# Calculated minimum direct gap and effective electron mass of crystals that contain lead

The data set covers 12 crystals that contain lead. For each of them the minimum direct gap and effective electron mass were calculated in CP2K 2026.2 with LDA, and the results are listed in the table. The crystal structures used here had already been relaxed with PBE before these calculations were run.

<table>
<tr><th>crystal</th><th>structure</th><th>minimum direct gap (eV)</th><th>electron mass (mₑ)</th></tr>
<tr><td>MgPbSeS</td><td>R3m</td><td>0.925</td><td>0.26</td></tr>
<tr><td>Zr3Ti2Pb5O15</td><td>R3m</td><td>2.610</td><td>0.75</td></tr>
<tr><td>Si4PbC5</td><td>R3m</td><td>1.486</td><td>0.37</td></tr>
<tr><td>K2SnPbICl5</td><td>Pmmm</td><td>0.922</td><td>0.21</td></tr>
<tr><td>Tl2SnPbICl5</td><td>Pmmm</td><td>0.899</td><td>0.20</td></tr>
<tr><td>ZnPb2Te2S</td><td>P3m1</td><td>0.783</td><td>0.20</td></tr>
<tr><td>Ti2Pb4Sb2O13</td><td>Imm2</td><td>1.841</td><td>0.30</td></tr>
<tr><td>PbTiO3</td><td>I4/m</td><td>2.327</td><td>1.07</td></tr>
<tr><td>ScPb2AsO6</td><td>Fm-3m</td><td>2.316</td><td>0.53</td></tr>
<tr><td>ScPb2BiO6</td><td>Fm-3m</td><td>1.549</td><td>0.44</td></tr>
<tr><td>Cd3PbTe2Se2</td><td>Pm</td><td>0.861</td><td>0.27</td></tr>
<tr><td>ZrTiPb2O6</td><td>Amm2</td><td>2.108</td><td>0.31</td></tr>
</table>

Although the minimum direct gap of PbTiO3 is close to that of ScPb2AsO6, at 2.327 eV compared with 2.316 eV, the two crystals have clearly different effective electron masses, 1.07 mₑ for PbTiO3 and 0.53 mₑ for ScPb2AsO6. As a rule, though not without exceptions, the crystals whose minimum direct gap is larger are also those whose effective electron mass is larger. One departure from this trend is K2SnPbICl5: its minimum direct gap of 0.922 eV is larger than that of Cd3PbTe2Se2 (0.861 eV), yet its effective electron mass, 0.21 mₑ, is smaller than the 0.27 mₑ of Cd3PbTe2Se2. A further exception is Ti2Pb4Sb2O13, which has a larger minimum direct gap than Si4PbC5 (1.841 eV against 1.486 eV), yet its effective electron mass, at 0.30 mₑ, is smaller than that of Si4PbC5, which is 0.37 mₑ. The 6 crystals that contain oxygen have a mean effective electron mass of 0.57 mₑ, compared with 0.25 mₑ for the rest.